For 11 crystals that contain sulfur, the effective hole mass, band gap and effective electron mass were calculated at the vdW-DF-C09 level in SIESTA 5.4.2. The results are tabulated below. The crystal structures had been relaxed with PBE+D3(BJ) beforehand.

| crystal | hole mass (mₑ) | band gap (eV) | electron mass (mₑ) |
|---|---|---|---|
| TiSnS4 (P3m1) | 0.724 | 0.337 | 0.74 |
| Zr2SeS3 (P3m1) | 0.296 | 0.463 | 0.62 |
| WMoS4 (R3m) | 0.629 | 0.787 | 0.59 |
| Mo4Se7S (P3m1) | 1.018 | 0.597 | 0.58 |
| Al2Cu2Bi2S3Cl8 (P6_3/m) | 0.466 | 1.280 | 0.50 |
| W4Se7S (P3m1) | 0.895 | 0.743 | 0.49 |
| GeSn3Se4S4 (P3m1) | 0.710 | 0.451 | 0.48 |
| ZrPtS4 (P2/m) | 0.503 | 0.508 | 0.43 |
| Sn4Se5S3 (P3m1) | 0.703 | 0.597 | 0.30 |
| InSb3S6 (R3m) | 0.739 | 0.423 | 0.22 |
| In2SeS (P3m1) | 0.151 | 0.458 | 0.09 |

The upper end of the effective hole mass range was 1.018 mₑ, for Mo4Se7S. The lower end was 0.151 mₑ, for In2SeS. The effective electron mass and the effective hole mass appeared unrelated for this set.